This page lists the bulk modulus, transverse speed of sound and volume per atom of 12 crystals that contain tantalum. I calculated all values with PBEsol in the unnamed code.

| crystal | structure | bulk modulus (GPa) | transverse speed of sound (km/s) | volume per atom (Å³) |
|---|---|---|---|---|
| TaSbO5 | Cmmm | 137.4 | 3.39 | 18.52 |
| Hf3TaSiGe | Aem2 | 162.9 | 2.95 | 17.76 |
| ZrTa2NbSi2 | Fmm2 | 194.9 | 3.47 | 16.50 |
| TaAs2 | I4/mmm | 159.0 | 2.86 | 16.29 |
| Ti2TaW | Heusler | 180.3 | 1.77 | 16.13 |
| Ta8Ni3Pt | P422 | 238.6 | 2.46 | 15.74 |
| Ta2Al5Rh | P4/mmm | 152.1 | 3.13 | 15.49 |
| HfTaAlC | P-6m2 | 176.1 | 3.31 | 15.04 |
| Ta3Co2Cu | P4/mmm | 223.7 | 2.10 | 13.95 |
| TaSbO5 | Pm | 181.1 | 3.21 | 13.74 |
| Ta6C2N | P312 | 292.3 | 3.14 | 13.41 |
| ZrHf2TaN4 | P3m1 | 293.6 | 3.67 | 11.22 |

The largest volume per atom in the table belongs to TaSbO5 (Cmmm) (18.52 Å³), the smallest to ZrHf2TaN4 (11.22 Å³). I see a general tendency for a larger volume per atom to go with a lower bulk modulus. One case against the trend: for ZrTa2NbSi2 the volume per atom is 16.50 Å³ and the bulk modulus is 194.9 GPa, for Ta2Al5Rh the volume per atom is 15.49 Å³ and the bulk modulus is 152.1 GPa. The larger volume per atom here comes with the higher bulk modulus. The volume per atom hardly separates Ta8Ni3Pt (15.74 Å³) from Ta2Al5Rh (15.49 Å³). The bulk modulus does: 238.6 GPa against 152.1 GPa.